# Computed minimum direct gaps of crystals that contain selenium

I ran PBE calculations in ABINIT for 16 crystals that contain selenium, and the table gives their minimum direct gaps. The crystal structures used here had been relaxed beforehand with PBEsol. The mean atomic mass column is derived from the formulas, not from the calculations.

| crystal | mean atomic mass (u) | minimum direct gap (eV) |
|---|---|---|
| Mg3CdSe2S2 (Cmm2) | 50.9 | 2.22 |
| Zn5SeS4 (I-4m2) | 53.4 | 1.93 |
| Mg4TeSe3 (P-43m) | 57.7 | 2.15 |
| Al2Se3 (R3) | 58.2 | 1.22 |
| Zn2SeS (P3m1) | 60.4 | 1.52 |
| K2VAgSe4 (Fddd) | 69.1 | 1.09 |
| K2SeBr6 (Fm-3m) | 70.7 | 1.96 |
| AlAgSe2 (I-42d) | 73.2 | 1.17 |
| Zr3TiSe8 (P-43m) | 79.4 | 0.31 |
| ZrSe2 (P4_2/nmc) | 83.1 | 0.50 |
| ZrSnSe4 (I-4) | 87.6 | 1.11 |
| Cd5HgSe4S2 (P3m1) | 95.2 | 0.20 |
| Cd5HgSe6 (P3m1) | 103.0 | 0.23 |
| CdPb3Se3S (R3m) | 125.4 | 0.43 |
| CdPb3Se4 (R-3m) | 131.2 | 0.42 |
| PbSe (rock salt) | 143.1 | 0.25 |

The minimum direct gap is largest for Mg3CdSe2S2 (2.22 eV) and smallest for Cd5HgSe4S2 (0.20 eV). Crystals with a higher mean atomic mass mostly have a smaller minimum direct gap.

The tendency does not hold for K2SeBr6 and Al2Se3. With 70.7 u against 58.2 u, K2SeBr6 has the higher mean atomic mass, but its minimum direct gap, 1.96 eV, is larger than that of Al2Se3, 1.22 eV. For the crystals that contain lead, 3 in all, the mean minimum direct gap comes to 0.37 eV, against 1.20 eV for the remaining ones. A pair with almost equal mean atomic mass is Mg4TeSe3 and Al2Se3, at 57.7 u and 58.2 u. Their minimum direct gap differs clearly, at 2.15 eV and 1.22 eV.